This table holds calculated mean nearest-neighbour distance, lattice parameter c and lattice parameter b for 8 crystals of space group Pmc2_1 that contain germanium. The calculations used LDA and were run in SIESTA. These results say nothing about whether every crystal here can be made. Some are known only from calculations.

```
crystal   mean nearest-neighbour distance (Å)  c (Å)  b (Å)
TaVGe4                                  2.567  6.333  8.639
VWGe4                                   2.546  6.292  8.485
VMoGe4                                  2.546  6.276  8.495
PdPtGe2                                 2.483  5.730  6.113
PdPtSiGe                                2.452  5.615  6.060
NiPtGe2                                 2.387  5.512  5.942
NiPtSiGe                                2.326  5.384  5.875
CoNiSiGe                                2.270  5.198  5.769
```

The lattice parameter b and the mean nearest-neighbour distance tend to move together in this set: crystals with a larger lattice parameter b usually have a larger mean nearest-neighbour distance. At the top of the lattice parameter b range is TaVGe4 with 8.639 Å, and at the bottom is CoNiSiGe with 5.769 Å.